## Refractive index and Debye temperature of crystals of space group P3m1, computed values

Listed here are 16 crystals of space group P3m1 together with their refractive index and Debye temperature, which were computed with PBEsol using VASP. The mean atomic mass listed in the table is not a result of the calculations but follows directly from the chemical formula.

```json
[
  {"crystal": "AlInP2", "long-wavelength refractive index": 3.1, "elastic Debye temperature (K)": 370, "mean atomic mass (u)": 50.94},
  {"crystal": "Al3AsP2", "long-wavelength refractive index": 3.0, "elastic Debye temperature (K)": 469, "mean atomic mass (u)": 36.30},
  {"crystal": "SiSnC2", "long-wavelength refractive index": 2.9, "elastic Debye temperature (K)": 647, "mean atomic mass (u)": 42.70},
  {"crystal": "YAlInN3", "long-wavelength refractive index": 2.9, "elastic Debye temperature (K)": 560, "mean atomic mass (u)": 45.45},
  {"crystal": "Be5CdSe6", "long-wavelength refractive index": 2.5, "elastic Debye temperature (K)": 366, "mean atomic mass (u)": 52.61},
  {"crystal": "MgZn2Se3", "long-wavelength refractive index": 2.5, "elastic Debye temperature (K)": 255, "mean atomic mass (u)": 65.33},
  {"crystal": "CdZnS2", "long-wavelength refractive index": 2.5, "elastic Debye temperature (K)": 269, "mean atomic mass (u)": 60.48},
  {"crystal": "ScAlN2", "long-wavelength refractive index": 2.4, "elastic Debye temperature (K)": 630, "mean atomic mass (u)": 24.99},
  {"crystal": "MgZnCdS3", "long-wavelength refractive index": 2.3, "elastic Debye temperature (K)": 282, "mean atomic mass (u)": 49.71},
  {"crystal": "AlGa2N3", "long-wavelength refractive index": 2.3, "elastic Debye temperature (K)": 683, "mean atomic mass (u)": 34.74},
  {"crystal": "MgZnS2", "long-wavelength refractive index": 2.2, "elastic Debye temperature (K)": 335, "mean atomic mass (u)": 38.45},
  {"crystal": "Mg4TeS3", "long-wavelength refractive index": 2.2, "elastic Debye temperature (K)": 273, "mean atomic mass (u)": 40.12},
  {"crystal": "LiAlS2", "long-wavelength refractive index": 2.1, "elastic Debye temperature (K)": 362, "mean atomic mass (u)": 24.51},
  {"crystal": "Cs3BiSbBr9", "long-wavelength refractive index": 2.1, "elastic Debye temperature (K)": 115, "mean atomic mass (u)": 103.47},
  {"crystal": "CsTiTlCl6", "long-wavelength refractive index": 2.0, "elastic Debye temperature (K)": 128, "mean atomic mass (u)": 66.43},
  {"crystal": "Mg4SiGeO8", "long-wavelength refractive index": 1.7, "elastic Debye temperature (K)": 641, "mean atomic mass (u)": 23.28}
]
```

The Debye temperature and the mean atomic mass tend to move in opposite directions: where the Debye temperature is higher, the mean atomic mass is mostly lower. This is not without exceptions. SiSnC2, whose Debye temperature of 647 K is higher than that of LiAlS2 (362 K), has a mean atomic mass of 42.70 u, which is higher than the 24.51 u of LiAlS2.